Values of Fermi velocity and formation energy for crystals of two elements

The Fermi velocity and formation energy shown here for 7 crystals of two elements come from r2SCAN+D3(BJ)-ATM calculations run in the unnamed code.

```
crystal  structure  mean Fermi velocity (×10⁵ m/s)  formation energy (eV/atom)
ThP      CsCl type                             5.2                      −1.340
LuTe       WC type                             3.9                      −1.297
TaC      rock salt                            10.0                      −0.750
SrGa2       P6/mmm                             5.7                      −0.610
SrGe2       P6/mmm                             7.3                      −0.500
ThSn     CsCl type                             3.7                      −0.444
SrB2        P6/mmm                             4.2                       0.092
```

The Fermi velocity ranges from 3.7 ×10⁵ m/s for ThSn up to 10.0 ×10⁵ m/s for TaC. For this set, the Fermi velocity and the formation energy look largely unrelated.